## Calculated values of density of states near the Fermi level, distance to the site's neighbours and change in volume per atom for point defects in crystals that contain hafnium

Listed below are the density of states near the Fermi level, distance to the site's neighbours and change in volume per atom of 9 point defects in crystals that contain hafnium, as calculated with rev-vdW-DF2 in VASP.

| crystal | crystal structure | defect | DOS within 0.4 eV of the Fermi level (states/eV per atom) | mean distance to neighbours (Å) | change in volume (%) |
|---|---|---|---|---|---|
| HfTaTe4 | P2/m | 25% I | 0.625 | 2.9259 | 2.8 |
| HfMoTeSe3 | P3m1 | Ta-doped, cell of 24 atoms | 0.531 | 2.6107 | 0.7 |
| HfTiSe4 | P-3m1 | 25% As | 0.411 | 2.6010 | -2.5 |
| HfVS4 | P-3m1 | Cr-doped, cell of 24 atoms | 0.402 | 2.3980 | 0.0 |
| HfTaSe4 | P-3m1 | S-doped, cell of 24 atoms | 0.353 | 2.5200 | -0.6 |
| HfPtTeSe3 | Pm | 8.33% I | 0.339 | 2.8263 | 2.0 |
| ZrHfTe2Se2 | P-3m1 | In-doped, cell of 24 atoms | 0.293 | 2.9650 | 2.4 |
| Hf3Te3Se2S | P3m1 | 8.33% Cl | 0.273 | 2.6437 | -0.6 |
| Hf4TeSe7 | P3m1 | 4.76% Cl | 0.220 | 2.6771 | -0.5 |

A broad positive relation between change in volume per atom and distance to the site's neighbours is seen: the crystals with a larger change in volume per atom mostly show a larger distance to the site's neighbours. The tendency does not hold for Cr-doped HfVS4 and Hf3Te3Se2S with 8.33% Cl. With a change in volume per atom of 0.0 %, Cr-doped HfVS4 exceeds Hf3Te3Se2S with 8.33% Cl (-0.6 %), but its distance to the site's neighbours, 2.3980 Å, is smaller than that of Hf3Te3Se2S with 8.33% Cl, 2.6437 Å. In the comparison of Ta-doped HfMoTeSe3 with Hf4TeSe7 with 4.76% Cl, a similar deviation is observed. The larger change in volume per atom is found for Ta-doped HfMoTeSe3, with 0.7 % against -0.5 %, while the distance to the site's neighbours of Ta-doped HfMoTeSe3, 2.6107 Å, is smaller than the 2.6771 Å calculated for Hf4TeSe7 with 4.76% Cl.